Minimum optical phonon frequency and effective electron mass of crystals of three elements

Listed are 9 crystals of three elements with their minimum optical phonon frequency and effective electron mass, all computed at the r2SCAN level in VASP 6.6.1.

| crystal | structure | min. optical phonon at Γ (cm⁻¹) | electron mass (mₑ) |
|---|---|---|---|
| ScNiSb | half-Heusler | 199 | 0.80 |
| ZrSi3C4 | Amm2 | 157 | 0.43 |
| Cr2CdS4 | spinel | 97 | 0.30 |
| Sc3C2F | P-3m1 | 91 | 0.43 |
| Sr2CaSe3 | P-3m1 | 80 | 0.39 |
| Al5As3P2 | R3m | 61 | 0.32 |
| Ga4SbAs3 | Pmm2 | 59 | 0.04 |
| InAlSb2 | P3m1 | 40 | 0.09 |
| Rb2PtC2 | P-3m1 | 38 | 0.30 |

The effective electron mass ranges from 0.04 mₑ for Ga4SbAs3 to 0.80 mₑ for ScNiSb. The effective electron mass mostly follows the minimum optical phonon frequency, being larger in crystals whose minimum optical phonon frequency is higher. Against this, Cr2CdS4 has a higher minimum optical phonon frequency than Sr2CaSe3 (97 cm⁻¹ against 80 cm⁻¹) but a smaller effective electron mass (0.30 mₑ against 0.39 mₑ).